# Films that contain nitrogen and their band gap and surface energy

The table holds calculated band gap and surface energy. It covers 11 films that contain nitrogen. The calculations used PBEsol in VASP.

```
crystal           crystal structure    film  band gap (eV)  surface energy (J/m²)
Zr3CN2(001)                    Immm  14.6 Å            0.0                    2.6
Hf4C3N(11-20)                  R-3m   4.9 Å            0.0                    3.9
ZrHfN2(010)                    Pmmn   4.5 Å            0.0                    1.7
HfTi2N2O(110)                  I4mm   8.7 Å            0.0                    1.3
Sc2AlN3(001)                   Immm   4.6 Å            0.0                    3.2
YN(001)                   rock salt   9.7 Å            0.1                    1.1
GaAlN2(110)                  P4/mmm  14.5 Å            0.7                    1.2
GaInN2(100)                  Pmn2_1   8.4 Å            0.8                    1.4
AlGa4P2N3(11-20)                R3m   5.1 Å            0.9                    0.9
GeSnN2(010)                    Ima2   7.7 Å            1.2                    1.1
YAlN2(11-20)                   P3m1   3.4 Å            1.7                    1.0
```

The band gap and the surface energy tend to move in opposite directions. A larger band gap usually comes with a lower surface energy. Not every pair fits. For GaInN2(100) the band gap is 0.8 eV and the surface energy is 1.4 J/m². For YN(001) they are 0.1 eV and 1.1 J/m². The surface energy of GaInN2(100) is higher, although its band gap is larger. For the 3 crystals that contain hafnium, the band gap averages 0.0 eV. The remaining crystals average 0.7 eV.